Here 13 crystals that contain cadmium are listed with mean nearest-neighbour distance, band gap and formation energy. These values were calculated in Quantum ESPRESSO with PBEsol. Mean atomic masses come from the chemical formula alone.

\begin{tabular}{lrrrrr}
\hline
crystal & structure & mean atomic mass (u) & mean nearest-neighbour distance (Å) & band gap (eV) & formation energy (eV/atom) \\
\hline
CdHg3Te4 & Cm & 153 & 2.8211 & 0.00 & -0.175 \\
CdHgTeSe & P4/mmm & 130 & 2.9122 & 0.00 & -0.203 \\
CdTe & rock salt & 120 & 3.0033 & 0.00 & -0.254 \\
CdHgTeS & P3m1 & 118 & 2.6051 & 0.00 & -0.253 \\
Cd4Te3Se & P6\_3mc & 114 & 2.7091 & 0.55 & -0.405 \\
ZnCd4Te3Se2 & R3m & 106 & 2.6476 & 0.18 & -0.435 \\
ZnCd3TeSe3 & P3m1 & 96 & 2.5881 & 0.45 & -0.516 \\
In2CdSe4 & Aem2 & 94 & 2.5881 & 0.64 & -0.523 \\
Zn2Cd2TeSe3 & P3m1 & 90 & 2.5282 & 0.43 & -0.524 \\
Cd5TeS4 & R3m & 82 & 2.5495 & 0.00 & -0.546 \\
Cd3Br4F2 & I4/mmm & 77 & 2.4163 & 1.70 & -1.234 \\
MgCr4CdSe8 & F-43m & 70 & 2.5237 & 0.43 & -0.593 \\
CdCu2SiO4 & P-3m1 & 41 & 1.8827 & 0.00 & -0.870 \\
\hline
\end{tabular}

The mean nearest-neighbour distance ranges from 1.8827 Å for CdCu2SiO4 to 3.0033 Å for CdTe. In most pairs of crystals, the one with the larger mean nearest-neighbour distance also has the higher mean atomic mass. Compare CdTe with CdHg3Te4. The mean nearest-neighbour distance of CdTe is larger: 3.0033 Å against 2.8211 Å. The mean atomic mass of CdTe is lower: 120 u against 153 u.